### Mean nearest-neighbour distance and ionisation energy across a set of films with (10-10) faces

We take 10 films with (10-10) faces and compare their mean nearest-neighbour distance and ionisation energy, calculated with PBEsol using VASP.

| crystal | crystal structure | film | mean nearest-neighbour distance (Å) | ionisation energy (eV) |
|---|---|---|---|---|
| Mg3Zn2CdTe6(10-10) | P31m | 13.4 Å | 2.668 | 5.6 |
| PtTe2(10-10) | CdI2 type | 3.5 Å | 2.618 | 4.7 |
| ZnSe(10-10) | P6_3mc | 6.9 Å | 2.358 | 5.6 |
| ZnS(10-10) | wurtzite | 13.1 Å | 2.279 | 6.0 |
| Ga3As2N(10-10) | – | 10 Å, N at the surface | 2.197 | 4.9 |
| Ce2ZrO6(10-10) | P-3m1 | 6.5 Å | 2.107 | 5.7 |
| MgO(10-10) | – | 14 Å, Mg at the surface | 1.942 | 5.5 |
| LiAgF2(10-10) | R-3m | 5.1 Å | 1.909 | 5.7 |
| Ti2InN3(10-10) | P-3m1 | 5.3 Å | 1.878 | 5.6 |
| InB3N4(10-10) | – | 9 Å, In at the surface | 1.610 | 4.4 |

There is no clear pattern between ionisation energy and mean nearest-neighbour distance across these crystals. The largest mean nearest-neighbour distance belongs to Mg3Zn2CdTe6(10-10), at 2.668 Å, and the smallest mean nearest-neighbour distance to InB3N4(10-10), at 1.610 Å.